Below are 11 sheets that contain selenium. For each, the ionisation energy and band gap were calculated with r2SCAN+D4, using VASP. The geometries were not relaxed with the same method. They had been relaxed with PBE+D3(BJ) in advance.

```json
[
  {"crystal": "Al2SeS", "form": "turned 180°, Se over S", "ionisation energy (eV)": 6.1, "band gap (eV)": 2.133},
  {"crystal": "GaSe", "form": "turned 180°, Se over Se", "ionisation energy (eV)": 5.9, "band gap (eV)": 2.117},
  {"crystal": "Ga2SeS", "form": "2 layers", "ionisation energy (eV)": 5.9, "band gap (eV)": 2.184},
  {"crystal": "Bi4Se5S", "form": "2 layers", "ionisation energy (eV)": 5.8, "band gap (eV)": 0.750},
  {"crystal": "Bi2Se3", "form": "2 layers", "ionisation energy (eV)": 5.8, "band gap (eV)": 0.753},
  {"crystal": "Bi2TeSe2", "form": "2 layers", "ionisation energy (eV)": 5.7, "band gap (eV)": 0.994},
  {"crystal": "MgIn2Se4", "form": "single layer", "ionisation energy (eV)": 5.6, "band gap (eV)": 1.272},
  {"crystal": "Bi2Sb4Te3Se6", "form": "2 layers", "ionisation energy (eV)": 5.3, "band gap (eV)": 0.702},
  {"crystal": "BiSb3Te3Se3", "form": "single layer", "ionisation energy (eV)": 5.2, "band gap (eV)": 0.527},
  {"crystal": "BiSb3Te4Se2", "form": "single layer", "ionisation energy (eV)": 5.1, "band gap (eV)": 0.930},
  {"crystal": "Bi2Sb4Te6Se3", "form": "2 layers", "ionisation energy (eV)": 5.0, "band gap (eV)": 0.624}
]
```

The ionisation energy reaches its maximum for Al2SeS and its minimum for Bi2Sb4Te6Se3. The two values are 6.1 eV and 5.0 eV. Crystals with a larger band gap tend to have a higher ionisation energy as well. The rule is not strict.

Not every pair follows this. MgIn2Se4 has a band gap of 1.272 eV, and Bi4Se5S one of 0.750 eV. The ionisation energy of MgIn2Se4 is lower, however, at 5.6 eV compared with 5.8 eV. Another exception appears when BiSb3Te4Se2 is compared with Bi2Sb4Te3Se6. BiSb3Te4Se2 has a larger band gap (0.930 eV against 0.702 eV). Its ionisation energy is still lower (5.1 eV against 5.3 eV). Consider the 4 crystals that contain antimony. Their mean ionisation energy is 5.2 eV. The remaining crystals average 5.8 eV.